The table below lists the volume per atom, maximum atomic spin moment and formation energy of 10 crystals of space group P-62m, all calculated with PBE+U in VASP.

| crystal | volume per atom (Å³) | max. spin moment of an atom (μB) | formation energy (eV/atom) |
|---|---|---|---|
| Ca4Co3F14 | 12.4 | 2.78 | −3.343 |
| Sr4Co3F14 | 14.2 | 2.77 | −3.380 |
| GdMnP | 18.1 | 7.01 | −0.818 |
| Gd2Zn3Be3Sb3 | 19.9 | 6.92 | −0.159 |
| Ba2Sr2Co3F14 | 15.1 | 2.77 | −3.399 |
| Ba4Co3F14 | 16.0 | 2.77 | −3.383 |
| Sr2Ca2Ni3F14 | 13.2 | 1.84 | −3.390 |
| Ba2Sr2Ni3F14 | 14.7 | 1.84 | −3.402 |
| GdCo3Ge2 | 15.0 | 6.91 | −0.407 |
| Ba3Mn3Fe2O12 | 15.3 | 3.99 | −1.987 |

The formation energy and the maximum atomic spin moment broadly rise together. Where the formation energy is higher, the maximum atomic spin moment is usually larger too. The trend does not hold for every pair. For Gd2Zn3Be3Sb3 the formation energy is −0.159 eV/atom, higher than the −0.818 eV/atom of GdMnP, but the maximum atomic spin moment of Gd2Zn3Be3Sb3 is 6.92 μB, which is smaller than the 7.01 μB found for GdMnP. Taking the 3 crystals that contain gadolinium as one group, their mean maximum atomic spin moment comes to 6.95 μB, against 2.68 μB for all other crystals in the table.